The effective hole mass and density given below for 7 crystals that contain arsenic come from calculations with PBE+D3(BJ) in CP2K 2026.2.

```
crystal            hole mass (mₑ)  density (g/cm³)
AlGaSbAs (R3m)               0.11              4.7
GaBSbAs (R3m)                0.14              5.6
AlGa2As3 (C222)              0.13              4.7
Al5Sb3As2 (I-4m2)            0.19              4.1
Al5Sb4As (R3m)               0.19              4.1
Al5SbAs3P (Cm)               0.35              3.6
Al4As3P (Cm)                 0.27              3.4
```

Across the table, the effective hole mass ranges from 0.11 mₑ for AlGaSbAs to 0.35 mₑ for Al5SbAs3P. There is a general tendency for the effective hole mass to be smaller where the density is higher. GaBSbAs and AlGaSbAs run against this tendency. Although the density of GaBSbAs is higher, 5.6 g/cm³ as against 4.7 g/cm³, its effective hole mass (0.14 mₑ) is larger than that of AlGaSbAs (0.11 mₑ). Averaged over the 3 crystals that contain gallium, the effective hole mass is 0.13 mₑ, whereas the remaining crystals average 0.25 mₑ.

Calculations of this kind do not show whether all of these crystals can be made, and some of them exist only on paper.